Summary of gap between filled and empty levels and change in volume per atom for mercury-doped crystals that contain selenium

Calculated values of gap between filled and empty levels and change in volume per atom are given below for 14 mercury-doped crystals that contain selenium. All calculations used PBEsol and were run in the unnamed plane-wave code.

```json
[
  {"crystal": "Mg2ZnSe2S", "crystal structure": "Cmc2_1", "defect": "Hg-doped, cell of 48 atoms", "gap between filled and empty levels (eV)": 2.198, "change in volume (%)": 1.1},
  {"crystal": "Mg3Zn3SeS5", "crystal structure": "P3m1", "defect": "Hg-doped, cell of 36 atoms", "gap between filled and empty levels (eV)": 1.381, "change in volume (%)": 1.5},
  {"crystal": "Zn4SeS3", "crystal structure": "R3m", "defect": "Hg-doped, cell of 32 atoms", "gap between filled and empty levels (eV)": 1.367, "change in volume (%)": 1.8},
  {"crystal": "ZnSe", "crystal structure": "zinc blende", "defect": "Hg-doped, cell of 54 atoms", "gap between filled and empty levels (eV)": 1.105, "change in volume (%)": 1.0},
  {"crystal": "Zn4CdTe4Se", "crystal structure": "Imm2", "defect": "Hg-doped, cell of 50 atoms", "gap between filled and empty levels (eV)": 0.903, "change in volume (%)": 0.1},
  {"crystal": "Zn5Te4Se", "crystal structure": "R3m", "defect": "Hg-doped, cell of 40 atoms", "gap between filled and empty levels (eV)": 0.547, "change in volume (%)": 1.1},
  {"crystal": "CdSe", "crystal structure": "wurtzite", "defect": "Hg-doped, cell of 36 atoms", "gap between filled and empty levels (eV)": 0.442, "change in volume (%)": 0.1},
  {"crystal": "Zn2Cd2SeS3", "crystal structure": "R3m", "defect": "Hg-doped, cell of 48 atoms", "gap between filled and empty levels (eV)": 0.393, "change in volume (%)": 0.1},
  {"crystal": "Na2H6SeSO10", "crystal structure": "P1", "defect": "Hg-doped, cell of 40 atoms", "gap between filled and empty levels (eV)": 0.119, "change in volume (%)": 4.8},
  {"crystal": "CdAg2SnSeS3", "crystal structure": "Cm", "defect": "Hg-doped, cell of 32 atoms", "gap between filled and empty levels (eV)": 0.000, "change in volume (%)": 1.5},
  {"crystal": "Cu3PSe4", "crystal structure": "Pmn2_1", "defect": "Hg-doped, cell of 32 atoms", "gap between filled and empty levels (eV)": 0.000, "change in volume (%)": 3.0},
  {"crystal": "InAgSe2", "crystal structure": "I-42d", "defect": "Hg-doped, cell of 40 atoms", "gap between filled and empty levels (eV)": 0.000, "change in volume (%)": -0.3},
  {"crystal": "GaCuSe2", "crystal structure": "I-42d", "defect": "Hg-doped, cell of 32 atoms", "gap between filled and empty levels (eV)": 0.000, "change in volume (%)": 1.3},
  {"crystal": "GaInCuAgSe4", "crystal structure": "I-4", "defect": "Hg-doped, cell of 32 atoms", "gap between filled and empty levels (eV)": 0.000, "change in volume (%)": -0.2}
]
```

For this set of crystals, knowing the gap between filled and empty levels gives little guide to the change in volume per atom. The 7 crystals that contain zinc have a mean gap between filled and empty levels of 1.128 eV, against 0.080 eV for the remainder.